Calculations with SevenNet-0 in SevenNet gave the lattice parameter a and density of 7 crystals of space group Fm-3m that contain magnesium. The table shows the results. The mean atomic mass is set by the formula of each crystal. The calculations do not affect it.

```
crystal    mean atomic mass (u)  a (Å)  density (g/cm³)
Mg2FeH6                   12.28   6.40            2.799
Ca2MgSO6                  23.25   7.47            3.706
Mg2OsH6                   27.21   6.68            5.451
Mg2TaAlO6                 35.25   7.63            5.268
Mg2HfTiO6                 37.10   7.91            4.982
Mg2ZrHfO6                 41.43   8.20            4.987
LaMg3                     52.96   7.49            3.347
```

Mg2ZrHfO6 has the largest lattice parameter a in the table, 8.20 Å. Mg2FeH6 has the smallest, 6.40 Å. The lattice parameter a and the mean atomic mass tend to rise together. A larger lattice parameter a usually goes with a higher mean atomic mass.

Mg2HfTiO6 and LaMg3 break the pattern. The lattice parameter a is 7.91 Å for Mg2HfTiO6 and 7.49 Å for LaMg3. The mean atomic mass is 37.10 u for Mg2HfTiO6 and 52.96 u for LaMg3, so that of Mg2HfTiO6 is lower. Among these crystals, 4 contain oxygen. Their mean lattice parameter a is 7.80 Å. For the rest it is 6.86 Å. Ca2MgSO6 and LaMg3 have nearly the same lattice parameter a, 7.47 Å and 7.49 Å. Their mean atomic mass differs clearly: 23.25 u against 52.96 u. These calculations do not show whether all of these crystals can be made. Some exist only on paper.